# Maximum gap near the Fermi level, change in volume per atom and distance to the site's neighbours of indium-doped crystals

Here we look at 16 indium-doped crystals. Their maximum gap near the Fermi level, change in volume per atom and distance to the site's neighbours were calculated in the unnamed code with PBE, and the table below shows the results.

\begin{tabular}{lrrrrr}
\hline
crystal & crystal structure & defect & max. gap near the Fermi level (eV) & change in volume (\%) & mean distance to neighbours (Å) \\
\hline
BeCdSn2P4 & I-4 & In-doped, cell of 32 atoms & 0.668 & -0.157 & 2.5590 \\
Si4SnC5 & I-4m2 & In-doped, cell of 50 atoms & 1.035 & 0.073 & 2.1821 \\
Mg2ZnCdO4 & Amm2 & In-doped, cell of 32 atoms & 1.421 & 0.406 & 2.1010 \\
SiGeSn2O8 & Cmm2 & In-doped, cell of 48 atoms & 1.257 & 0.643 & 2.1300 \\
Zn3Hg2PbSe6 & Cm & In-doped, cell of 36 atoms & 1.007 & 0.800 & 2.6919 \\
Si3Ge2 & C2/m & In-doped, cell of 40 atoms & 0.402 & 1.097 & 2.5763 \\
SiGe & P1 & In-doped, cell of 48 atoms & 0.293 & 1.256 & 2.5758 \\
MgGa2O4 & Imma & In-doped, cell of 56 atoms & 2.351 & 1.457 & 2.0651 \\
MgZnO2 & Cmmm & In-doped, +1.6\% biaxial strain in the (001) plane, cell of 32 atoms & 1.671 & 1.673 & 2.1232 \\
Zn2SiGeAs4 & I-4 & In-doped, cell of 32 atoms & 0.225 & 1.980 & 2.6200 \\
Mg2ZnCdTe4 & P1 & In-doped, cell of 32 atoms & 0.885 & 2.224 & 2.9928 \\
Si5GeC4 & I-4 & In-doped, cell of 40 atoms & 0.858 & 2.410 & 2.2284 \\
Mg3Zn2O5 & Immm & In-doped, cell of 50 atoms & 2.221 & 2.548 & 2.2146 \\
MgZn4O5 & R3m & In-doped, cell of 30 atoms & 0.561 & 2.789 & 2.1235 \\
SrTiO3 & R3m & In-doped, cell of 35 atoms & 2.498 & 2.870 & 2.1198 \\
MgZnCdO3 & P3m1 & In-doped, cell of 24 atoms & 0.695 & 3.903 & 2.2229 \\
\hline
\end{tabular}

The maximum gap near the Fermi level ranges from 0.225 eV for In-doped Zn2SiGeAs4 up to 2.498 eV for In-doped SrTiO3. If you plot the distance to the site's neighbours against the maximum gap near the Fermi level, most points follow a falling trend, so a larger maximum gap near the Fermi level usually means a smaller distance to the site's neighbours. Contrary to this tendency, In-doped Zn3Hg2PbSe6 has a larger maximum gap near the Fermi level than In-doped MgZn4O5 (1.007 eV against 0.561 eV), while its distance to the site's neighbours is larger (2.6919 Å against 2.1235 Å). For the 8 crystals in the table that contain oxygen, the maximum gap near the Fermi level averages 1.584 eV. The other crystals have a mean maximum gap near the Fermi level of 0.672 eV.